Calculated with PBE+D3(BJ) in VASP, the volume per atom and lattice parameter c of 9 crystals of space group Pmmn that contain sulfur are collected in the table below.

| crystal | volume per atom (Å³) | c (Å) |
|---|---|---|
| VMoS4 | 16.74 | 5.454 |
| ReMoS4 | 17.03 | 5.447 |
| WMoS4 | 17.35 | 5.459 |
| NbMoS4 | 17.91 | 5.603 |
| NbWS4 | 18.03 | 5.607 |
| TaMoS4 | 18.04 | 5.606 |
| ZrMoS4 | 19.04 | 5.861 |
| MoSnS4 | 19.95 | 6.212 |
| GaSBr | 22.87 | 7.667 |

In general, a larger lattice parameter c goes with a larger volume per atom in this table. With a lattice parameter c of 5.454 Å, VMoS4 exceeds ReMoS4 (5.447 Å) in this respect, yet the volume per atom of VMoS4, 16.74 Å³, is smaller than that of ReMoS4, 17.03 Å³. Down one group of the periodic table, the series VMoS4 16.74 Å³, NbMoS4 17.91 Å³, TaMoS4 18.04 Å³ shows a volume per atom that increases at each step. Of all entries, GaSBr shows the largest volume per atom and VMoS4 the smallest, with 22.87 Å³ and 16.74 Å³ respectively.